The band gap, mean nearest-neighbour distance and density of crystals that contain bismuth compared

Here we look at 6 crystals that contain bismuth. Their band gap, mean nearest-neighbour distance and density, given in the table, come from calculations with PBE+D3(BJ) carried out in GPAW 26.7.0. The mean atomic mass is fixed by the formula, so it is not among the calculated results. Whether every crystal in the list can be made is not something these calculations reveal, and some of them exist only on paper.

| crystal | structure | band gap (eV) | mean nearest-neighbour distance (Å) | mean atomic mass (u) | density (g/cm³) |
|---|---|---|---|---|---|
| BiSb3Te2Se4 | Pm | 0.3 | 2.85 | 114.5 | 6.7 |
| CuBiAsCl | P3m1 | 0.6 | 2.45 | 95.7 | 5.9 |
| NaBiS2 | R-3m | 1.5 | 2.84 | 74.0 | 5.3 |
| Bi5SbSe6 | P3m1 | 0.0 | 2.92 | 136.7 | 7.9 |
| TaBiTe2Se2 | P3m1 | 0.0 | 2.82 | 133.8 | 8.6 |
| PdBi2 | I4/mmm | 0.0 | 2.97 | 174.8 | 12.1 |

If we order the crystals by band gap, the mean atomic mass mostly decreases along the list, so a larger band gap tends to come with a lower mean atomic mass. Taking the 3 crystals that contain selenium as one group, we find a mean band gap of 0.1 eV, and for all other crystals 0.7 eV.